This table collects the calculated net spin moment per atom, degree of spin polarisation near the Fermi level, density and formation energy of 6 crystals of three elements. All values come from PBEsol calculations carried out in the unnamed code.

| crystal | structure | net moment per atom (μB) | degree of spin polarisation (%) | density (g/cm³) | formation energy (eV/atom) |
|---|---|---|---|---|---|
| Ti4NiRh5 | P4/mmm | 0.024 | 7 | 9.1 | −0.652 |
| CsCr2P2 | I4/mmm | 0.885 | 26 | 4.5 | −0.379 |
| Hf2TiS6 | Immm | 0.031 | 46 | 6.0 | −1.180 |
| Co3Ni3Ru | R3m | 0.879 | 53 | 9.8 | 0.096 |
| Co3Ag3Sn2 | P4mm | 0.463 | 63 | 10.0 | 0.118 |
| CoNi2Pt | C2/m | 0.847 | 70 | 13.1 | −0.027 |

Of the crystals listed, CoNi2Pt has the highest density (13.1 g/cm³) and CsCr2P2 the lowest density (4.5 g/cm³). Where the degree of spin polarisation near the Fermi level is higher, the density is generally higher too. The tendency does not hold for CsCr2P2 and Ti4NiRh5. Here the crystal with the higher degree of spin polarisation near the Fermi level, CsCr2P2 (26 % against 7 %), has the lower density (4.5 g/cm³ against 9.1 g/cm³). For the 3 crystals that contain cobalt, the density averages 11.0 g/cm³. The remaining entries average 6.5 g/cm³.